We consider 11 point defects in crystals that contain barium. Their distance to the site's neighbours and change in volume per atom were calculated with VASP 6.6.1 at the LDA level and are listed below.

\begin{tabular}{lrrrr}
\hline
crystal & crystal structure & defect & mean distance to neighbours (Å) & change in volume (\%) \\
\hline
BaSrO2 & R-3m & Sc-doped, cell of 28 atoms & 2.2198 & -3.974 \\
BaZrO3 & cubic perovskite & Ni-doped, cell of 35 atoms & 1.9236 & -3.932 \\
Ba3W2O9 & R-3c & Sr-doped, cell of 28 atoms & 2.8390 & -1.582 \\
BaTiO3 & cubic perovskite & 25\% V & 1.9228 & -1.339 \\
Ba2CaIrO6 & Fm-3m & K-doped, cell of 30 atoms & 2.9497 & -0.449 \\
Ba2AgAuBi2 & P-6m2 & Mg-doped, cell of 24 atoms & 2.8701 & -0.181 \\
BaZrAg2Sb4 & P4mm & Sc-doped, cell of 32 atoms & 3.1754 & 0.119 \\
BaY2O4 & spinel & Cs-doped, cell of 56 atoms & 2.6126 & 0.757 \\
Ba2CaMoO6 & I4/m & 8.33\% F & 2.1614 & 0.793 \\
Ba2LiOsO6 & Fm-3m & Bi-doped, cell of 40 atoms & 2.0868 & 2.966 \\
BaSrS2O6 & Pm & 12.5\% Bi & 2.0251 & 3.074 \\
\hline
\end{tabular}

Sc-doped BaZrAg2Sb4 shows the largest distance to the site's neighbours in the table (3.1754 Å), while the smallest belongs to BaTiO3 with 25% V (1.9228 Å). No clear connection between the distance to the site's neighbours and the change in volume per atom can be seen among these crystals.